**Crystals that contain tungsten: density and transverse speed of sound**

Calculations with PET-OMat-S in UPET 0.3.1 give the density and transverse speed of sound of the 11 crystals that contain tungsten shown in the table.

| crystal | structure | density (g/cm³) | transverse speed of sound (km/s) |
|---|---|---|---|
| NbCrW2P2 | P4mm | 10.9 | 3.3 |
| TaNbCo9W | R3m | 11.5 | 3.2 |
| HfWSi | Ima2 | 13.2 | 2.5 |
| WGeO5 | Amm2 | 6.1 | 3.6 |
| Zn6WTeN8 | Pm | 6.6 | 3.1 |
| Co2WMoO8 | P2 | 6.4 | 3.0 |
| Li2ZrWO6 | R3 | 5.8 | 3.8 |
| WMoO6 | Fm-3m | 5.5 | 4.6 |
| Pt3W4 | I4mm | 19.8 | 1.8 |
| WPN | P3m1 | 10.1 | 3.7 |
| AlWC2 | P-6m2 | 8.3 | 3.2 |

The density is highest for Pt3W4 and lowest for WMoO6, at 19.8 g/cm³ and 5.5 g/cm³ respectively. In general, the higher the density, the lower the transverse speed of sound, although the trend is not strict. Compare NbCrW2P2 and Co2WMoO8: the density is 10.9 g/cm³ for NbCrW2P2 and 6.4 g/cm³ for Co2WMoO8, so NbCrW2P2 has the higher density. Its transverse speed of sound, however, is higher: 3.3 km/s against 3.0 km/s. The tendency fails for WPN and Zn6WTeN8 too. Although the density of WPN, 10.1 g/cm³, is higher than that of Zn6WTeN8, 6.6 g/cm³, the transverse speed of sound of WPN, 3.7 km/s, is higher than that of Zn6WTeN8, 3.1 km/s. The 4 crystals that contain oxygen have a mean density of 6.0 g/cm³. The others have a mean of 11.5 g/cm³.